The following table gives the band gap, mean nearest-neighbour distance and density of 9 crystals of space group R-3m that contain silver. The values are results of WC calculations carried out in SIESTA. Mean atomic masses were obtained from the formulae rather than computed.

```
crystal,band gap (eV),mean nearest-neighbour distance (Å),density (g/cm³),mean atomic mass (u)
AgAu,0.0,2.888,14.79,152.42
Mg2CuAg3,0.0,2.740,6.82,72.63
Mg2Cu3Ag,0.0,2.641,6.32,57.85
AlAgSe2,0.9,2.487,5.31,73.20
AlAgS2,1.6,2.367,4.24,49.74
InAgO2,0.2,2.106,7.09,63.67
GaAgO2,0.6,2.030,7.17,52.40
AlGa3Ag4O8,0.8,1.996,6.95,49.73
AlAgO2,1.5,1.971,6.23,41.71
```

Substituting one element down its group changes the band gap irregularly: AlAgO2 1.5 eV, AlAgS2 1.6 eV, AlAgSe2 0.9 eV. Sorting the table by band gap shows the mean nearest-neighbour distance decreasing for the most part. AlAgS2 and AlGa3Ag4O8 do not fit the pattern. With 1.6 eV, AlAgS2 has a larger band gap than AlGa3Ag4O8 with 0.8 eV, yet the mean nearest-neighbour distance of AlAgS2 (2.367 Å) is larger than that of AlGa3Ag4O8 (1.996 Å). A mean band gap of 1.2 eV is found for the 4 crystals that contain aluminium, and of 0.2 eV for the rest.